# Crystals that contain hafnium and their volume per atom, minimum direct gap and density

Listed here are 13 crystals that contain hafnium with their volume per atom, minimum direct gap and density. The values come from calculations with AM05, run in SIESTA. The column of mean atomic masses is taken from the formulas and not from the calculations.

| crystal | structure | volume per atom (Å³) | minimum direct gap (eV) | mean atomic mass (u) | density (g/cm³) |
|---|---|---|---|---|---|
| HfSnPb2O6 | I4mm | 14.09 | 2.647 | 81 | 9.518 |
| SrHfN2 | R-3m | 14.08 | 0.751 | 74 | 8.672 |
| Hf2SiGe3N8 | Cm | 11.02 | 1.048 | 51 | 7.694 |
| SrHfO3 | Imma | 13.57 | 4.034 | 63 | 7.686 |
| Sr2HfPbO6 | I4/m | 14.23 | 2.043 | 66 | 7.664 |
| SrHfO3 | R3m | 13.83 | 3.963 | 63 | 7.543 |
| SrHfO3 | cubic perovskite | 13.88 | 3.943 | 63 | 7.515 |
| HfWO5 | C2/m | 14.09 | 1.982 | 63 | 7.447 |
| HfSn3F10 | Pmmm | 13.34 | 2.376 | 52 | 6.444 |
| HfSi3O8 | C2/m | 8.95 | 3.291 | 33 | 6.044 |
| HfTi3O8 | Immm | 10.87 | 2.107 | 38 | 5.729 |
| Zr3HfS8 | P1 | 19.74 | 0.886 | 59 | 4.968 |
| ZrHfS4 | I-4m2 | 22.98 | 0.658 | 66 | 4.792 |

Of the crystals listed, ZrHfS4 has the largest volume per atom, 22.98 Å³, and HfSi3O8 the smallest, 8.95 Å³. Crystals with a larger volume per atom tend to have a higher mean atomic mass as well. Compared with SrHfN2, Zr3HfS8 has a larger volume per atom, 19.74 Å³ against 14.08 Å³. Even so, its mean atomic mass of 59 u is lower than that of SrHfN2, 74 u. Another exception is formed by ZrHfS4 and HfSnPb2O6, since ZrHfS4 combines the larger volume per atom (22.98 Å³, versus 14.09 Å³ for HfSnPb2O6) with a mean atomic mass that is lower (66 u, versus 81 u). Split by whether they contain oxygen, the crystals give mean volumes per atom of 12.94 Å³ for the 8 that do and 16.23 Å³ for the others.